The following table gathers calculated band gaps for 8 crystals of space group Pmm2 that contain arsenic. The calculations were performed in VASP 6.6.1 at the r2SCAN level. The calculations start from structures that had been relaxed with PBE. The mean atomic mass requires no calculation, being determined by the composition.

```
crystal,band gap (eV),mean atomic mass (u)
GaInSbAs,0.000,95
Ga4As3P,0.923,67
AlAuPt10AsP,0.000,163
Al2In2Sb2AsP,0.480,79
AlInSbAs,0.409,85
AlSb3As4,0.000,86
Al3Ga3As5N,0.814,57
AlInAsP,1.380,62
```

For the other crystals the mean band gap is 0.779 eV, while for the 4 that contain antimony it is 0.222 eV. The band gap and the mean atomic mass broadly move in opposite directions: where the one is larger, the other is usually lower. The tendency does not hold for Ga4As3P and Al3Ga3As5N. Although the band gap of Ga4As3P is larger (0.923 eV as against 0.814 eV), its mean atomic mass of 67 u is higher than the 57 u of Al3Ga3As5N.